Below are 7 point defects in crystals that contain lanthanum with their change in volume per atom, maximum atomic spin moment and maximum gap near the Fermi level, all computed with PBEsol using the unnamed plane-wave code.

```
crystal    crystal structure                      defect  change in volume (%)  max. spin moment of an atom (μB)  max. gap near the Fermi level (eV)
LaGaO3                  R-3c                     16.7% P                 23.83                             0.416                               1.220
Ba2LaRuO6                R-3   F-doped, cell of 30 atoms                  0.57                             1.537                               1.078
LaAsO4                I4_1/a  Ge-doped, cell of 24 atoms                  0.57                             0.143                               4.021
Ba2LaTaO6                R-3  Sn-doped, cell of 40 atoms                  0.44                             0.100                               3.646
LaNbO4                I4_1/a  Hf-doped, cell of 48 atoms                 -0.04                             0.096                               4.008
LiLa2FeO6                R-3  Sr-doped, cell of 40 atoms                 -0.05                             2.210                               0.585
LaTaO4                Cmc2_1  Sn-doped, cell of 24 atoms                 -0.37                             0.478                               3.268
```

Crystals with a larger maximum atomic spin moment tend to have a smaller maximum gap near the Fermi level. Not every pair fits. Although the maximum atomic spin moment of Ge-doped LaAsO4 is larger than that of Sn-doped Ba2LaTaO6 (0.143 μB, 0.100 μB), its maximum gap near the Fermi level, 4.021 eV, is larger than the 3.646 eV of Sn-doped Ba2LaTaO6. No crystal in the table exceeds Sr-doped LiLa2FeO6 in maximum atomic spin moment (2.210 μB), and none falls below Hf-doped LaNbO4 (0.096 μB).